The rows hold 12 crystals of two elements. Their volume per atom and density are calculated values, obtained with PBE in VASP. The mean atomic mass was not computed. It is read off the chemical formula.

```
crystal	volume per atom (Å³)	density (g/cm³)	mean atomic mass (u)
K2Hf (antifluorite)	58.28	2.44	85.56
SbBr2 (Pn-3m)	44.77	3.48	93.86
KHf (Pmma)	38.43	4.70	108.79
SnSe2 (I4_1/amd)	30.45	5.03	92.22
CsN2 (I4/mmm)	27.95	3.19	53.64
Mg2Al (antifluorite)	24.37	1.72	25.20
MgS (P4_2/mbc)	23.92	1.96	28.18
RbOs (Fd-3m)	23.08	9.92	137.85
PtGe (Pm-3m)	20.24	10.98	133.86
Si7P (P-4m2)	17.71	2.67	28.45
Ti3H (ReO3 type)	15.66	3.83	36.15
RuSi3 (Fm-3m)	13.63	5.64	46.33
```

Where the density is higher, the mean atomic mass is mostly higher too. Compare RuSi3 with SbBr2. The density is 5.64 g/cm³ for RuSi3 and 3.48 g/cm³ for SbBr2. The mean atomic mass is 46.33 u and 93.86 u. So RuSi3 has the higher density and yet the lower mean atomic mass.

SbBr2 is less dense than RuSi3, although its atoms are heavier. They take up more room: 44.77 Å³ per atom, against 13.63 Å³. Density is mean atomic mass over volume per atom, so this explains it fully. No crystal in the table exceeds PtGe in density, at 10.98 g/cm³. None falls below Mg2Al, at 1.72 g/cm³.